# Crystals that contain lead: effective hole mass and band gap from calculation

For 9 crystals that contain lead, the effective hole mass and band gap were computed with r2SCAN in VASP 6.6.1, and the results appear in the table. The structures used here had first been relaxed with PBEsol. The mean atomic mass in the table was not a result of the calculations. It followed directly from the chemical formula.

```
crystal              hole mass (mₑ)  band gap (eV)  mean atomic mass (u)
Mg2CdPbF8 (I4/mmm)             2.65           4.32                 43.35
MgZrHfPbO6 (I-4)               0.90           3.63                 59.72
ZrHfTiPb3O9 (P3m1)             0.69           3.18                 72.21
ZrSnPb2O6 (Cm)                 0.68           3.03                 72.03
PbTeO3 (P2_1/m)                1.30           2.56                 76.56
Pb2Sb3AsO12 (P312)             0.67           2.37                 58.14
Sr2HfPbO6 (P4/m)               1.35           2.03                 65.69
Pb2SeS (P3m1)                  0.26           1.44                131.36
Cs2SnPbI4Br2 (Pmmm)            0.07           0.73                125.91
```

The effective hole mass ranged from 0.07 mₑ for Cs2SnPbI4Br2 to 2.65 mₑ for Mg2CdPbF8. The band gap and the effective hole mass tended to go up together in this table. The tendency did not hold for ZrHfTiPb3O9 and Sr2HfPbO6. Although ZrHfTiPb3O9 had the larger band gap, 3.18 eV against 2.03 eV, its effective hole mass was smaller (0.69 mₑ against 1.35 mₑ).